### Calculated surface energy and mean nearest-neighbour distance of films that contain indium

For 9 films that contain indium, the surface energy and mean nearest-neighbour distance were calculated with PET-OMat-S, using UPET. The results are given in the following table.

| crystal | crystal structure | film | surface energy (J/m²) | mean nearest-neighbour distance (Å) |
|---|---|---|---|---|
| InHg(11-20) | R-3m | 9.3 Å | 0.28 | 3.0855 |
| In5As2P2N(11-20) | R3m | 6.2 Å | 0.47 | 2.4582 |
| In2CS(11-20) | R3m | 3.8 Å | 0.60 | 2.2304 |
| Mg5In(10-10) | P-62m | 9.6 Å | 0.66 | 3.0907 |
| Al2InAs2P(100) | Imm2 | 6.1 Å | 0.69 | 2.4590 |
| ScInN2(110) | P4/mmm | 9.2 Å | 0.86 | 2.2366 |
| Sc3InN4(110) | P4/mmm | 4.5 Å | 0.97 | 2.1622 |
| Sc4InN5(110) | I4/mmm | 9.1 Å | 1.01 | 2.2047 |
| Sc5InN6(010) | C2/m | 9.7 Å | 2.53 | 2.1256 |

The highest surface energy in the table was found for Sc5InN6(010) (2.53 J/m²), the lowest for InHg(11-20) (0.28 J/m²). In most cases, a higher surface energy was accompanied by a smaller mean nearest-neighbour distance. This did not hold for Mg5In(10-10) and In5As2P2N(11-20). The surface energy of Mg5In(10-10), 0.66 J/m², exceeded that of In5As2P2N(11-20), 0.47 J/m², but the mean nearest-neighbour distance of Mg5In(10-10) was larger, at 3.0907 Å against 2.4582 Å.